The table below lists Poisson's ratio, mean nearest-neighbour distance and bulk modulus for 10 crystals of space group R-3c. All values were calculated with PET-MAD-S 1.6 in UPET 0.3.1.

```
crystal	Poisson's ratio	mean nearest-neighbour distance (Å)	bulk modulus (GPa)
TaAgO3	0.32	2.07	199.9
SeO3	0.12	1.81	147.7
MgSiO3	0.27	1.68	111.9
MgGeO3	0.25	1.79	110.0
ScBS3	0.30	1.98	77.3
Cu2AgSn3	0.39	2.62	77.2
CuAg2Sn3	0.43	2.72	70.1
ScBSe3	0.28	2.11	62.5
Al2Te3	0.34	2.78	60.3
WO3	0.09	1.90	50.6
```

Al2Te3 shows the largest mean nearest-neighbour distance in the table, at 2.78 Å, while MgSiO3 shows the smallest, at 1.68 Å. Crystals with a larger mean nearest-neighbour distance tend to have a higher Poisson's ratio as well. WO3 and MgSiO3 go against this trend: WO3 has the larger mean nearest-neighbour distance of the two (1.90 Å against 1.68 Å), yet its Poisson's ratio is lower (0.09 against 0.27).